Below are 11 sheets that contain iodine with their electron affinity and band gap, as calculated in GPAW with HSE06@PBE. The crystal structures had been relaxed with PBE+D3(BJ) before these calculations.

| crystal | form | electron affinity (eV) | band gap (eV) |
|---|---|---|---|
| LaYI2O2 | single layer | 2.2 | 4.776 |
| YIO | single layer | 2.2 | 4.681 |
| BiI3 | 3 layers | 3.7 | 3.064 |
| BiSbI6 | single layer | 3.7 | 2.930 |
| SbAsI6 | single layer | 3.7 | 2.695 |
| BiIO | 3 layers | 4.5 | 2.314 |
| Sb2SeSI2 | 2 layers | 4.4 | 2.119 |
| BiSbSe2I2 | 2 layers | 4.4 | 2.034 |
| NbI2O | single layer | 3.9 | 1.641 |
| NbIBrO | single layer | 4.2 | 1.640 |
| InAgI4 | single layer | 4.7 | 1.629 |

The band gap ranges from 1.629 eV for InAgI4 up to 4.776 eV for LaYI2O2. On the whole, the band gap and the electron affinity move in opposite directions: a larger band gap tends to come with a smaller electron affinity. BiIO and NbI2O do not follow this. The band gap of BiIO is larger (2.314 eV versus 1.641 eV), but its electron affinity of 4.5 eV is larger than the 3.9 eV of NbI2O.